**Volume per atom and maximum atomic spin moment in crystals of space group P-3m1 that contain cobalt**

We calculated the volume per atom and maximum atomic spin moment of 7 crystals of space group P-3m1 that contain cobalt. The method was PBEsol. The program was VASP. The results are collected in the table below.

```
crystal      volume per atom (Å³)  max. spin moment of an atom (μB)
Mn2CoO3                     9.664                              4.09
Mn3Ga2Co6Si                11.014                              2.74
Al2FeCo3                   11.155                              2.67
MnCo9Pt2                   11.361                              2.66
Co2W                       12.399                              1.21
Ba2CoCuO6                  13.194                              0.73
TiCo                       13.218                              1.77
```

Let us start with the volume per atom. TiCo has the largest volume per atom in the table, at 13.218 Å³. Mn2CoO3 has the smallest, at 9.664 Å³. The maximum atomic spin moment and the volume per atom tend to move in opposite directions. Where the maximum atomic spin moment is larger, the volume per atom is usually smaller. A few crystals may not follow this. Be careful with this trend. For TiCo, the maximum atomic spin moment is 1.77 μB and the volume per atom is 13.218 Å³. For Co2W, the maximum atomic spin moment is 1.21 μB and the volume per atom is 12.399 Å³. Here the larger maximum atomic spin moment comes with a volume per atom that is larger.